# Table of minimum direct gap and effective electron mass for a set of crystals that contain oxygen

The following table gives calculated values for 18 crystals that contain oxygen. The minimum direct gap and effective electron mass were computed with rVV10, and all runs were performed with the unnamed code. It remains outside the scope of such calculations to show whether all these crystals can be made, and some are known only on paper.

| crystal | minimum direct gap (eV) | electron mass (mₑ) |
|---|---|---|
| FeC5O5 (C2/c) | 3.397 | 4.635 |
| MgMn2O8 (P-3m1) | 1.589 | 3.144 |
| TeH5C9ClO (P-1) | 0.829 | 2.641 |
| PH13C16O2 (P-1) | 1.185 | 2.038 |
| Cr3WO12 (Pm) | 1.337 | 1.822 |
| CrMoO6 (P2_1/m) | 1.683 | 1.717 |
| H16C11O2 (P-1) | 2.692 | 1.032 |
| WMoO6 (Pmc2_1) | 2.375 | 0.875 |
| H4CN2O (P2_12_12) | 5.058 | 0.844 |
| HfTa2GeO8 (Pmm2) | 1.239 | 0.816 |
| HfGe3Sn2O9 (P4mm) | 2.112 | 0.515 |
| MgSn3O4 (P4mm) | 1.811 | 0.502 |
| NbPb2SbO6 (Pmm2) | 1.206 | 0.486 |
| CdSnO2 (P4mm) | 1.215 | 0.405 |
| LaTaPb2O6 (Pmm2) | 1.900 | 0.403 |
| Sn2O3 (C2/m) | 1.606 | 0.340 |
| Sr2HfSnO6 (P4/mmm) | 2.660 | 0.305 |
| PbO (P4/nmm) | 1.988 | 0.248 |

Among all entries, the minimum direct gap is largest for H4CN2O, with 5.058 eV, and smallest for TeH5C9ClO, with 0.829 eV. A comparison of minimum direct gap and effective electron mass across the table reveals no clear trend. An almost identical minimum direct gap, 1.589 eV for MgMn2O8 and 1.606 eV for Sn2O3, does not lead to a similar effective electron mass. The values are 3.144 mₑ and 0.340 mₑ. The 5 crystals that contain carbon have a mean minimum direct gap of 2.632 eV, compared with 1.748 eV for the others.